# Values of minimum direct gap and ionisation energy for films that contain phosphorus

Listed are 16 films that contain phosphorus with their minimum direct gap and ionisation energy, each calculated with HSE06@PBE in GPAW 26.7.0. The calculations start from structures relaxed earlier with r2SCAN.

```
crystal          crystal structure    film  minimum direct gap (eV)  ionisation energy (eV)
Al2GaAs2P(010)                Imm2  17.8 Å                    2.269                     5.7
Ga3InAs2P2(010)                 Cm   8.0 Å                    2.107                     5.5
ZnSnAsP(010)                    Cc  12.2 Å                    1.391                     5.4
In4AsP3(010)                    Cm   4.2 Å                    2.619                     5.9
Ga2InP3(110)                Cmc2_1  11.6 Å                    2.380                     5.8
Mg3P2(111)                   Pn-3m   3.5 Å                    2.057                     4.7
In3AsP2(010)                  Imm2  18.9 Å                    1.189                     5.4
GaP(110)               zinc blende   7.7 Å                    2.559                     5.8
AlInSbP(11-20)                 R3m  10.7 Å                    1.417                     5.3
AlIn2P3(010)                    Cc   3.5 Å                    2.918                     6.0
ZnSiP2(110)                  I-42d   7.6 Å                    1.822                     6.0
BP(10-10)                 wurtzite  16.5 Å                    2.184                     5.3
BiPO4(100)                    Cmcm  10.5 Å                    4.974                     8.4
ZnSiAsP(010)                    Cc   3.9 Å                    2.034                     6.1
LuPO4(110)                I4_1/amd   4.8 Å                    6.103                     8.8
Cs4CdAsP(11-20)                R3m   6.2 Å                    0.928                     2.0
```

On the whole, the minimum direct gap rises with the ionisation energy, though not in every case. A counterexample is ZnSiP2(110), whose ionisation energy of 6.0 eV is higher than the 5.7 eV of Al2GaAs2P(010), while its minimum direct gap, 1.822 eV, is smaller than the 2.269 eV found for Al2GaAs2P(010). The minimum direct gap of LuPO4(110), 6.103 eV, is the largest in the table, and that of Cs4CdAsP(11-20), 0.928 eV, is the smallest.